The maximum atomic spin moment and minimum direct gap of crystals that contain iron

Calculations with PBEsol in GPAW yield the maximum atomic spin moment and minimum direct gap for 9 crystals that contain iron. These values make up the table.

```
crystal    structure  max. spin moment of an atom (μB)  minimum direct gap (eV)
Li2FeO3       Cmc2_1                               2.6                    0.319
BaFe2Se4      P6_322                               2.8                    0.403
BaFe2SnO6         R3                               3.7                    0.474
AlFe2BiO6         R3                               3.6                    0.511
KFeSe2          C2/c                               2.7                    0.525
KFeS2           C2/c                               2.5                    0.632
FeBO3           R-3c                               3.8                    0.694
FeOF          Pmn2_1                               3.5                    0.916
NaFeO2      P4_12_12                               3.4                    1.430
```

Of all crystals in the table, NaFeO2 has the largest minimum direct gap, at 1.430 eV. The smallest minimum direct gap belongs to Li2FeO3, at 0.319 eV. No clear trend links the maximum atomic spin moment to the minimum direct gap here.